# Crystals of space group Pnma: calculated band gap on the k-point mesh and maximum atomic spin moment

We calculated the band gap on the k-point mesh and maximum atomic spin moment of 12 crystals of space group Pnma with r2SCAN in VASP. The table gives the values. Before these calculations, the structures were relaxed with PBE+U. A gap below 0.1 eV counts as zero. Unlike the other columns, the mean atomic mass did not come from the calculations. It followed directly from the formula. The results did not tell us which of these crystals can actually be made, and some of them have so far existed only on paper.

```json
[
  {"crystal": "GaNiBO4", "gap on the k-point mesh (eV)": 2.9, "mean atomic mass (u)": 29, "max. spin moment of an atom (μB)": 1.7},
  {"crystal": "RbNa2FeO3", "gap on the k-point mesh (eV)": 2.5, "mean atomic mass (u)": 34, "max. spin moment of an atom (μB)": 3.9},
  {"crystal": "ScCrO3", "gap on the k-point mesh (eV)": 2.1, "mean atomic mass (u)": 29, "max. spin moment of an atom (μB)": 2.9},
  {"crystal": "TiTlCoO4", "gap on the k-point mesh (eV)": 0.0, "mean atomic mass (u)": 54, "max. spin moment of an atom (μB)": 2.8},
  {"crystal": "NaCoCuO2", "gap on the k-point mesh (eV)": 0.0, "mean atomic mass (u)": 35, "max. spin moment of an atom (μB)": 2.2},
  {"crystal": "CrHgSbO4", "gap on the k-point mesh (eV)": 0.0, "mean atomic mass (u)": 63, "max. spin moment of an atom (μB)": 3.5},
  {"crystal": "KCoAg2O3", "gap on the k-point mesh (eV)": 0.8, "mean atomic mass (u)": 52, "max. spin moment of an atom (μB)": 2.8},
  {"crystal": "RbCrTl2O3", "gap on the k-point mesh (eV)": 0.0, "mean atomic mass (u)": 85, "max. spin moment of an atom (μB)": 2.8},
  {"crystal": "YNiO3", "gap on the k-point mesh (eV)": 0.0, "mean atomic mass (u)": 39, "max. spin moment of an atom (μB)": 1.0},
  {"crystal": "BaYNiO4", "gap on the k-point mesh (eV)": 0.1, "mean atomic mass (u)": 50, "max. spin moment of an atom (μB)": 0.9},
  {"crystal": "LiMnAlO4", "gap on the k-point mesh (eV)": 2.3, "mean atomic mass (u)": 22, "max. spin moment of an atom (μB)": 2.9},
  {"crystal": "SrNiGeO4", "gap on the k-point mesh (eV)": 2.6, "mean atomic mass (u)": 40, "max. spin moment of an atom (μB)": 1.7}
]
```

RbNa2FeO3 gave the largest maximum atomic spin moment of all the crystals listed (3.9 μB), and BaYNiO4 gave the smallest maximum atomic spin moment (0.9 μB). No clear connection between the mean atomic mass and the maximum atomic spin moment was found in this set. Averaged over the 4 crystals that contain nickel, the maximum atomic spin moment was 1.3 μB. For the other crystals, the mean was 3.0 μB.